### Calculated substitution energy, distance to the site's neighbours and change in volume per atom of point defects in crystals that contain mercury

The table below gives the substitution energy, distance to the site's neighbours and change in volume per atom of 10 point defects in crystals that contain mercury. I calculated all values with PBEsol in the unnamed plane-wave code.

| crystal | crystal structure | defect | substitution energy (eV) | mean distance to neighbours (Å) | change in volume (%) |
|---|---|---|---|---|---|
| Ga2HgSe4 | I-4 | Br-doped, cell of 35 atoms | 0.61 | 2.7319 | 2.430 |
| Zn3HgS4 | P-4m2 | Sb-doped, +1.2% biaxial strain in the (001) plane, cell of 32 atoms | 2.01 | 2.6812 | 1.992 |
| Cu2HgSnTe4 | I-42m | Na-doped, cell of 32 atoms | -0.58 | 2.9155 | 0.454 |
| CuAgHgGeTe4 | I-4 | Cd-doped, cell of 40 atoms | -0.38 | 2.8271 | -0.011 |
| ZnHgS2 | P3m1 | P-doped, cell of 36 atoms | 1.46 | 2.3872 | -0.093 |
| LaHg | P4/mmm | Zn-doped, +3% biaxial strain in the (001) plane, cell of 32 atoms | 0.63 | 3.5265 | -0.461 |
| HgSe | R3m | P-doped, −1.2% biaxial strain in the (111) plane, cell of 32 atoms | 0.99 | 2.4433 | -0.783 |
| Ag5HgSn2 | Pm | Cd-doped, cell of 32 atoms | -0.27 | 2.9589 | -0.852 |
| MnHg2S3 | I-4m2 | P-doped, cell of 24 atoms | 1.25 | 2.3734 | -1.252 |
| KHg2 | Imma | Sr-doped, cell of 24 atoms | -0.69 | 3.7311 | -1.711 |

Among these crystals, the substitution energy reaches its maximum of 2.01 eV for Sb-doped Zn3HgS4 and its minimum of -0.69 eV for Sr-doped KHg2. The table shows a general trend of lower substitution energies in crystals with larger distances to the site's neighbours.

Compared with Cd-doped CuAgHgGeTe4, Zn-doped LaHg has a larger distance to the site's neighbours, 3.5265 Å against 2.8271 Å. Its substitution energy, however, is higher: 0.63 eV for Zn-doped LaHg and -0.38 eV for Cd-doped CuAgHgGeTe4. Sb-doped Zn3HgS4 and P-doped MnHg2S3 also depart from the tendency. Although the distance to the site's neighbours of Sb-doped Zn3HgS4 is larger, at 2.6812 Å compared with 2.3734 Å for P-doped MnHg2S3, its substitution energy (2.01 eV) is higher than that of P-doped MnHg2S3 (1.25 eV).